**Densities of states near the Fermi level across a set of crystals that contain silver**

Calculated with r2SCAN+rVV10 in VASP 6.6.1, the densities of states near the Fermi level of 7 crystals that contain silver are collected in the table below. The crystal structures had been relaxed with PBE before these calculations. Mean atomic masses in the table follow directly from the formulas and are not results of the calculations.

```
crystal             DOS within 0.2 eV of the Fermi level (states/eV per atom)  mean atomic mass (u)
Ag3W4 (Fmm2)                                                            0.568                 151.3
InNiAg (P6_3/mmc)                                                       0.511                  93.8
Co4Cu3Ag (I4/mmm)                                                       0.472                  66.8
AlNiCuAg (F-43m)                                                        0.422                  64.3
AgAuHg6 (R-3m)                                                          0.308                 188.5
Ag3Sb (Cu3Au type)                                                      0.285                 111.3
MgCd2Ag4Sn (R-3m)                                                       0.252                  99.9
```

Among these crystals, Ag3W4 has the highest density of states near the Fermi level, at 0.568 states/eV per atom, while MgCd2Ag4Sn has the lowest, at 0.252 states/eV per atom. In this table, the mean atomic mass and the density of states near the Fermi level show no clear relation.